Table of density and mean nearest-neighbour distance for crystals that contain oxygen

We calculated the density and mean nearest-neighbour distance of 14 crystals that contain oxygen. The method was PET-MAD-S 1.6, and the program was UPET. The results are in the table. No calculation was needed for the mean atomic mass. The formula fixed it. These calculations did not show whether every crystal here can be made. Some exist only on paper.

| crystal | structure | density (g/cm³) | mean nearest-neighbour distance (Å) | mean atomic mass (u) |
|---|---|---|---|---|
| TiNbPb2O6 | Pmm2 | 8.4 | 2.08 | 65 |
| Ba2SrP2O8 | R-3m | 5.0 | 1.78 | 42 |
| Li4NbO4 | I4/m | 3.2 | 1.92 | 21 |
| TiGe3O8 | P3m1 | 2.5 | 1.73 | 33 |
| Na4CrSO8 | Amm2 | 2.8 | 1.77 | 22 |
| K2ScBO4 | F-43m | 2.7 | 1.97 | 25 |
| Ba2ScTaO6 | Amm2 | 7.0 | 2.15 | 60 |
| K2Hf2O5 | Pnna | 6.3 | 2.15 | 57 |
| VGaSb4O10 | Cm | 5.4 | 1.88 | 48 |
| SnO2 | Pbcn | 7.0 | 2.04 | 50 |
| Ba2ZrO4 | I4/mmm | 6.0 | 2.25 | 61 |
| La4TeS3O4 | Cm | 5.7 | 2.34 | 70 |
| WSO6 | R-3 | 6.5 | 1.67 | 39 |
| Li2NbBiO6 | R-3 | 6.1 | 1.96 | 41 |

A higher density generally went with a higher mean atomic mass. This was a tendency, not a strict rule. An exception appeared with SnO2. Its density of 7.0 g/cm³ exceeded the 5.7 g/cm³ of La4TeS3O4. Its mean atomic mass of 50 u was nonetheless lower than that of La4TeS3O4, which was 70 u.

La4TeS3O4 was less dense than SnO2. This held even though its atoms were heavier. They occupied more space: 20.4 Å³ per atom compared with 11.9 Å³. With density equal to mean atomic mass over volume per atom, that was enough. By density, Ba2ZrO4 and Li2NbBiO6 were almost twins, with 6.0 g/cm³ and 6.1 g/cm³. By mean atomic mass they were not, with 61 u and 41 u.